Crystals of space group Pm-3m: volume per atom and density

We calculated the volume per atom and density of 9 crystals of space group Pm-3m with PBE, using the unnamed code. The table collects the results. Unlike the other columns, the mean atomic mass is taken from the formula alone.

| crystal | mean atomic mass (u) | volume per atom (Å³) | density (g/cm³) |
|---|---|---|---|
| Ta | 181 | 20.71 | 14.51 |
| Cs4H | 107 | 75.97 | 2.33 |
| Rb2Ag3 | 99 | 54.11 | 3.04 |
| MgCd3Se4 | 85 | 23.06 | 6.10 |
| Ta2H3 | 73 | 9.11 | 13.30 |
| LuTi3F | 68 | 17.06 | 6.57 |
| Sn3Cl5 | 67 | 28.68 | 3.86 |
| Ga3O2 | 48 | 17.01 | 4.71 |
| Ca3AsP | 45 | 30.35 | 2.47 |

The volume per atom ranges from 9.11 Å³ for Ta2H3 up to 75.97 Å³ for Cs4H. Crystals with a higher density mostly have a smaller volume per atom.

Ta and Ga3O2 go against this. Ta has the higher density, 14.51 g/cm³ to 4.71 g/cm³, while its volume per atom of 20.71 Å³ is larger than the 17.01 Å³ of Ga3O2. The larger volume per atom of Ta would lower its density, but its atoms are heavier, 181 u on average against 48 u for Ga3O2. Since density is mean atomic mass over volume per atom, that is enough to make Ta the denser crystal.